For 8 crystals of space group P3m1, the table gives the formation energy and density as calculated with PBEsol using VASP.

| crystal | formation energy (eV/atom) | density (g/cm³) |
|---|---|---|
| Si3SnO8 | −2.41 | 2.344 |
| AlGa2SbP2 | −0.28 | 4.234 |
| AlGaIn4Sb2As4 | −0.17 | 5.340 |
| Ti2VCN2 | −1.43 | 5.640 |
| GaCuTeSe | −0.28 | 5.850 |
| Co5Pd3SiGe3 | −0.29 | 9.565 |
| MgCdAsCl | −0.53 | 3.714 |
| TiNbMoN3 | −1.17 | 7.810 |

Of the crystals listed, Co5Pd3SiGe3 has the highest density, at 9.565 g/cm³, and Si3SnO8 the lowest, at 2.344 g/cm³. The density does not follow the formation energy in any clear way here.